## Results for crystals that contain selenium: minimum optical phonon frequency, density, volume per atom and maximum zone-centre phonon frequency without LO shift

The following 14 crystals that contain selenium are shown with minimum optical phonon frequency, density, volume per atom and maximum zone-centre phonon frequency without LO shift. The calculations used PBEsol and were run in VASP.

```
crystal	structure	min. optical phonon at Γ (cm⁻¹)	density (g/cm³)	volume per atom (Å³)	max. phonon at Γ, no LO shift (cm⁻¹)
ThBiSe	P4/nmm	52.41	10.588	27.183	158.5
LiAgSe	P4/mmm	-66.70	4.669	22.974	282.1
ScTaPb2Se6	Fm-3m	-124.94	7.145	25.892	286.0
K5CuSe3	P-62m	36.77	2.634	34.744	196.1
Hg4TeSe3	Pmm2	18.23	7.981	30.347	168.1
CsNaSe	P4/nmm	-80.15	3.519	36.942	203.6
Ni3Se2	R32	158.05	7.632	14.534	284.5
GaHgSbSe	R3m	28.53	6.819	28.677	227.2
InCuSeS	Pmm2	54.39	5.363	22.402	280.6
GeSnSe2	R-3m	-39.77	6.082	23.843	156.6
Cd4HgSe5	I-4m2	23.24	6.110	28.404	194.1
CdHg3Se4	P-43m	16.10	7.417	28.827	177.4
ZnHgSe2	Cm	19.39	6.891	25.538	209.5
TaNbSe8	P422	94.15	6.816	22.062	263.6
```

ThBiSe has the highest density in the table, 10.588 g/cm³. K5CuSe3 has the lowest density, 2.634 g/cm³. In this table, the minimum optical phonon frequency does not clearly track the density.

Read negative values in the phonon table as imaginary frequencies. Any imaginary frequency marks the structure as unstable in this form.